### Band gaps of crystals of space group R-3c that contain oxygen

Calculations with LDA (VWN), run in FLEUR MaX-R8.1, provide the band gaps of the 15 crystals of space group R-3c that contain oxygen in the table below. The crystal structures come from an earlier relaxation with PBEsol. The calculations do not produce the mean atomic mass. It follows from the formula.

```
crystal  mean atomic mass (u)  band gap (eV)
YAlO3                   32.78           5.03
LaGaO3                  51.33           3.63
LaCoO3                  49.17           0.00
NbCuO3                  40.89           0.37
LiNbO3                  29.57           2.53
CeCoO3                  49.41           0.00
TaAgO3                  67.36           1.72
LiTaO3                  47.18           3.22
In2O3                   55.53           1.07
LaYO3                   55.16           4.23
LaLuO3                  72.38           3.82
LaScO3                  46.37           3.99
Al2O3                   20.39           6.07
LaAlO3                  42.78           3.95
Ti2O3                   28.75           0.00
```

The data give no clear link between the mean atomic mass and the band gap. Crystals that contain aluminium, 3 in this table, reach a mean band gap of 5.02 eV, while the others average 2.05 eV.